# Fermi velocity and density of states near the Fermi level across crystals that contain gallium, calculated values

The Fermi velocity and density of states near the Fermi level of 10 crystals that contain gallium are tabulated below. I obtained them from calculations with PBEsol, carried out in FLEUR. All structures used here had already been relaxed with r2SCAN. Mean atomic mass is fixed by the formula, so it is not a result of these calculations.

| crystal | mean atomic mass (u) | mean Fermi velocity (×10⁵ m/s) | DOS within 0.2 eV of the Fermi level (states/eV per atom) |
|---|---|---|---|
| NaGaTeSe (P4mm) | 74.82 | 7.4 | 0.4 |
| SrGa2 (P6/mmm) | 75.69 | 5.7 | 0.4 |
| AlGaRu2 (P4/mmm) | 74.71 | 4.5 | 0.8 |
| MgGaNi2 (Heusler) | 52.85 | 5.4 | 0.6 |
| Ti2GaC (R-3m) | 44.37 | 4.2 | 0.4 |
| MnGaPd2 (Heusler) | 84.38 | 6.4 | 0.5 |
| YGa2 (P6/mmm) | 76.12 | 6.5 | 0.4 |
| Nb2GaC (R-3m) | 66.89 | 4.8 | 0.4 |
| AlGaCo2 (P4/mmm) | 53.64 | 2.4 | 0.6 |
| Ga2PN (P4/mmm) | 46.11 | 5.4 | 0.4 |

I see a tendency for the mean atomic mass to follow the Fermi velocity: where the Fermi velocity is higher, the mean atomic mass is mostly higher too. An example against the trend: MgGaNi2 has a higher Fermi velocity than AlGaRu2, 5.4 ×10⁵ m/s compared with 4.5 ×10⁵ m/s, and still a lower mean atomic mass, 52.85 u compared with 74.71 u. The Fermi velocity ranges from 2.4 ×10⁵ m/s for AlGaCo2 to 7.4 ×10⁵ m/s for NaGaTeSe.